### Computed work function and density of states near the Fermi level for films with (110) faces

We report the calculated work function and density of states near the Fermi level of 6 films with (110) faces. All values come from r2SCAN+rVV10 runs in the unnamed code. The crystal structures were relaxed beforehand with r2SCAN.

```json
[
  {"crystal": "Ba2FeBiO6(110)", "crystal structure": "Fm-3m", "film": "11.7 Å", "work function (eV)": 4.79, "DOS within 0.2 eV of the Fermi level (states/eV per atom)": 0.0},
  {"crystal": "Al5Ni2PtRu2(110)", "crystal structure": "P4/mmm", "film": "6.4 Å", "work function (eV)": 4.83, "DOS within 0.2 eV of the Fermi level (states/eV per atom)": 0.4},
  {"crystal": "TiAlAg2(110)", "crystal structure": "P4/mmm", "film": "8.4 Å", "work function (eV)": 4.33, "DOS within 0.2 eV of the Fermi level (states/eV per atom)": 0.6},
  {"crystal": "Al5Co4Ru(110)", "crystal structure": "P4/mmm", "film": "8.1 Å", "work function (eV)": 4.93, "DOS within 0.2 eV of the Fermi level (states/eV per atom)": 0.7},
  {"crystal": "Al5CoRu4(110)", "crystal structure": "P4/mmm", "film": "8.3 Å", "work function (eV)": 4.86, "DOS within 0.2 eV of the Fermi level (states/eV per atom)": 0.9},
  {"crystal": "Ta8Co(110)", "crystal structure": "I4/mmm", "film": "13.5 Å", "work function (eV)": 4.95, "DOS within 0.2 eV of the Fermi level (states/eV per atom)": 0.9}
]
```

The largest work function belongs to Ta8Co(110) (4.95 eV), the smallest to TiAlAg2(110) (4.33 eV). Crystals with a higher density of states near the Fermi level tend to have a larger work function as well. The trend does not hold for TiAlAg2(110) and Ba2FeBiO6(110). Although the density of states near the Fermi level of TiAlAg2(110) is higher (0.6 states/eV per atom versus 0.0 states/eV per atom), its work function, 4.33 eV, is smaller than that of Ba2FeBiO6(110), 4.79 eV. For the 3 crystals that contain cobalt, the work function averages 4.91 eV, compared with 4.65 eV for the rest.